### Electron affinity, minimum direct gap and ionisation energy of films with (110) faces that contain tin

We begin with a table of 10 films with (110) faces that contain tin and their electron affinity, minimum direct gap and ionisation energy. The values come from calculations with PBEsol, carried out in SIESTA.

| crystal | crystal structure | film | electron affinity (eV) | minimum direct gap (eV) | ionisation energy (eV) |
|---|---|---|---|---|---|
| Sn(110) | diamond | 9.3 Å, H-capped | 3.9 | 0.52 | 4.5 |
| SnC(110) | zinc blende | 9.0 Å, H-capped | 2.7 | 1.92 | 4.5 |
| GeSn(110) | zinc blende | 6.5 Å, H-capped | 3.5 | 1.29 | 4.6 |
| Sn2H(110) | – | 9 Å, H-capped, H at the surface | 4.1 | 0.43 | 4.6 |
| SiGe2Sn(110) | I-42d | 6.2 Å, H-capped | 3.2 | 1.53 | 4.6 |
| ZrPtSn2Te8(110) | – | 11 Å, Zr at the surface | 4.6 | 0.25 | 4.8 |
| HfPtSn2Te8(110) | – | 11 Å, Hf at the surface | 4.6 | 0.33 | 4.9 |
| Cs2SnI4Br2(110) | Imm2 | 6.6 Å | 4.8 | 0.73 | 5.5 |
| Ti3Sn3Se2S10(110) | – | 8 Å, Se at the surface | 5.5 | 0.47 | 5.9 |
| MoSnO4(110) | I4_1md | 4.7 Å | 3.9 | 2.88 | 6.6 |

If we compare the minimum direct gap with the electron affinity, we see a general tendency for a larger minimum direct gap to come with a smaller electron affinity. We should not read too much into this tendency. For Cs2SnI4Br2(110) the minimum direct gap is 0.73 eV and for Sn2H(110) it is 0.43 eV, so Cs2SnI4Br2(110) has the larger minimum direct gap. Its electron affinity, however, is larger, at 4.8 eV against 4.1 eV.